## Computed mean nearest-neighbour distance, transverse speed of sound and formation energy across crystals of three elements

The table lists the mean nearest-neighbour distance, transverse speed of sound and formation energy of 11 crystals of three elements, calculated with PET-OMat-S in UPET 0.3.1.

| crystal | mean nearest-neighbour distance (Å) | transverse speed of sound (km/s) | formation energy (eV/atom) |
|---|---|---|---|
| TiAl2Ag (I-4m2) | 2.79 | 2.7 | -0.1719 |
| MnCoPt6 (P4mm) | 2.75 | 2.0 | -0.2116 |
| CuAgSn (half-Heusler) | 2.68 | 1.6 | 0.0371 |
| AlCuPt2 (I4/mmm) | 2.66 | 2.3 | -0.7085 |
| PdIrGe (Pm) | 2.49 | 1.8 | -0.2493 |
| ZnNiGe2 (P-3m1) | 2.45 | 2.1 | -0.1168 |
| Hf2SiC (R-3m) | 2.41 | 2.5 | -0.7562 |
| Ga2InP3 (Imm2) | 2.41 | 3.1 | -0.3462 |
| ZrTa3C4 (C2/m) | 2.24 | 3.9 | -0.7291 |
| Zr3VN4 (Cmmm) | 2.24 | 4.3 | -1.5613 |
| Ti4CN2 (I4/mmm) | 2.08 | 5.2 | -1.3554 |

The mean nearest-neighbour distance and the formation energy generally rise together across the table. The tendency does not hold for TiAl2Ag and CuAgSn. Although TiAl2Ag has the larger mean nearest-neighbour distance, 2.79 Å compared with 2.68 Å, its formation energy of -0.1719 eV/atom is lower than the 0.0371 eV/atom of CuAgSn. Crystals that contain carbon, 3 in number, average a formation energy of -0.9469 eV/atom. The rest average -0.4161 eV/atom.